For 10 crystals of two elements, the table gives the minimum optical phonon frequency, formation energy, maximum zone-centre phonon frequency without LO shift and volume per atom as calculated with SevenNet-0 in SevenNet 0.13.0.

\begin{tabular}{lrrrr}
\hline
crystal & min. optical phonon at Γ (cm⁻¹) & formation energy (eV/atom) & max. phonon at Γ, no LO shift (cm⁻¹) & volume per atom (Å³) \\
\hline
SiC (Imm2) & 222.77 & 0.079 & 940.2 & 10.5 \\
V2Co (I4/mcm) & 116.09 & -0.095 & 352.3 & 12.7 \\
Mg3P2 (P-3m1) & 100.49 & -0.638 & 317.6 & 19.6 \\
TaAl3 (Cu3Au type) & 161.58 & -0.357 & 268.3 & 16.0 \\
V3Cu2 (I4/mmm) & 109.10 & 0.063 & 259.8 & 13.0 \\
Ti3Mn (Cu3Au type) & 62.77 & -0.047 & 190.2 & 15.3 \\
VRh3 (Cu3Au type) & 102.95 & -0.344 & 186.0 & 13.9 \\
Zr3Au4 (R-3) & 12.32 & -0.533 & 155.6 & 20.0 \\
TaRu3 (Cu3Au type) & 70.02 & -0.203 & 144.1 & 14.9 \\
SrPb3 (Cu3Au type) & 17.64 & -0.355 & 81.6 & 32.0 \\
\hline
\end{tabular}

The volume per atom and the formation energy tend to move in opposite directions across the table. The tendency does not hold for Ti3Mn and VRh3: the volume per atom of Ti3Mn is larger (15.3 Å³ against 13.9 Å³), but its formation energy, −0.047 eV/atom, is higher than that of VRh3, −0.344 eV/atom. In the table, the highest formation energy belongs to SiC (0.079 eV/atom) and the lowest formation energy to Mg3P2 (−0.638 eV/atom).